The values in the table are computed ones: the volume per atom, formation energy and density of 13 crystals that contain vanadium, from r2SCAN runs in VASP. The mean atomic mass in the table is not a result of the calculations but follows directly from the formula.

| crystal | structure | volume per atom (Å³) | mean atomic mass (u) | formation energy (eV/atom) | density (g/cm³) |
|---|---|---|---|---|---|
| Na2V3TeS6 | P-62m | 18.850 | 43.2 | -1.10 | 3.8 |
| BaNaVF6 | P312 | 16.304 | 36.1 | -3.56 | 3.7 |
| TaVSi2 | R-3m | 15.636 | 72.0 | -0.01 | 7.6 |
| V3GeSnC3 | Pmm2 | 14.558 | 47.5 | 0.38 | 5.4 |
| ZrTi2VSi8 | Pmm2 | 14.502 | 38.5 | -0.49 | 4.4 |
| VGa | Cmcm | 13.945 | 60.3 | -0.18 | 7.2 |
| TiV3Rh12 | Im-3m | 13.613 | 89.7 | -0.49 | 10.9 |
| Ta3VO10 | P1 | 11.579 | 53.8 | -2.93 | 7.7 |
| TiTaNbVO8 | Pm | 11.273 | 41.7 | -3.02 | 6.1 |
| Ta2VN3 | P3 | 10.794 | 75.8 | -1.30 | 11.7 |
| Hf2VN3 | P-3m1 | 10.650 | 75.0 | -1.68 | 11.7 |
| Ta2VN3 | R32 | 10.137 | 75.8 | -1.34 | 12.4 |
| VCrB2 | Amm2 | 8.591 | 31.1 | -0.65 | 6.0 |

Sorted from the largest volume per atom to the smallest volume per atom, the list starts with Na2V3TeS6 at 18.850 Å³ and ends with VCrB2 at 8.591 Å³. The density and the volume per atom broadly run against each other here. Where the density is higher, the volume per atom is mostly smaller.

An example that breaks the trend is TiV3Rh12, which has a higher density than VCrB2 (10.9 g/cm³ and 6.0 g/cm³) but a volume per atom that is larger (13.613 Å³ and 8.591 Å³). Although TiV3Rh12 has the larger volume per atom, it is the denser of the two because its atoms are heavier on average: 89.7 u against 31.1 u for VCrB2. Of the crystals in the table, 3 contain nitrogen. Their mean volume per atom is 10.527 Å³, while the others have a mean of 13.885 Å³.